Calculated values of volume per atom and density for a set of crystals that contain gallium

For this table we calculated the volume per atom and density of 13 crystals that contain gallium, using MACE-MPA-0 as implemented in MACE.

```
crystal            volume per atom (Å³)  density (g/cm³)
GaAl3N4 (Pm-3m)                     8.7             4.91
Al2GaInCd2O8 (Pm)                  12.0             5.82
GaIn3O6 (R32)                      12.4             6.85
ScGa2N3 (Cm)                       12.5             5.00
CrGaP (P-62m)                      13.5             6.28
VGa3 (Pm-3n)                       15.6             6.94
Ga2Sb3AsN4 (Imm2)                  18.3             5.76
Ga3InAs2N2 (Pm)                    18.4             5.67
EuGaRu2As (I4mm)                   19.0             8.70
LuGaGe (P-6m2)                     19.6             8.94
Al3GaIn2P6 (P31m)                  22.6             3.46
GaIn3Se4 (Cmmm)                    25.4             5.97
GaSb (R-3m)                        30.1             5.29
```

Of all entries, Al3GaIn2P6 has the lowest density and LuGaGe the highest, at 3.46 g/cm³ and 8.94 g/cm³ respectively. In this table, volume per atom and density do not appear to be related in any clear way. The density follows from two numbers: the mean atomic mass and the volume per atom. Taking their ratio in u per Å³ and multiplying by 1.6605 gives the result in g/cm³. The mean density is 4.73 g/cm³ for the 3 crystals that contain aluminium and 6.54 g/cm³ for all the others.